This entry lists 10 point defects in crystals that contain manganese together with their density of states near the Fermi level, outward shift of the neighbours, maximum atomic spin moment and maximum shift of a host atom, which I obtained from PBEsol calculations in Quantum ESPRESSO.

| crystal | crystal structure | defect | DOS within 0.4 eV of the Fermi level (states/eV per atom) | mean outward shift of neighbours (Å) | max. spin moment of an atom (μB) | max. shift of a host atom (Å) |
|---|---|---|---|---|---|---|
| MnPtSb | half-Heusler | Pt-on-Sb antisite, cell of 24 atoms | 0.43 | 0.1 | 3.8 | 0.11 |
| MnPd | P4/mmm | Pd vacancy, cell of 31 atoms | 0.54 | 0.0 | 3.7 | 0.05 |
| MnNiSb | half-Heusler | Sb-on-Ni antisite, cell of 24 atoms | 0.50 | 0.3 | 3.5 | 0.31 |
| MnFeCo3Ni3 | R-3m | Fe-on-Co antisite, cell of 32 atoms | 1.11 | 0.0 | 2.8 | 0.03 |
| MnGa | P4/mmm | Mn vacancy, cell of 31 atoms | 0.55 | 0.0 | 2.6 | 0.04 |
| Mn2Co21B6 | Fm-3m | Mn-on-Co antisite (14-fold site), cell of 29 atoms | 1.15 | 0.0 | 2.3 | 0.04 |
| LaMnSi | P4/nmm | La-on-Mn antisite, cell of 24 atoms | 0.96 | 0.4 | 2.1 | 0.41 |
| SrMn2P2 | P-3m1 | Mn vacancy, cell of 29 atoms | 0.74 | 0.1 | 2.1 | 0.12 |
| MnB2 | P6/mmm | B vacancy, cell of 23 atoms | 0.34 | -0.1 | 2.0 | 0.05 |
| CaMnSi | P4/nmm | Si-on-Mn antisite, cell of 24 atoms | 0.70 | 0.2 | 2.0 | 0.19 |

As far as I can tell, the maximum shift of a host atom and the maximum atomic spin moment vary independently in this table.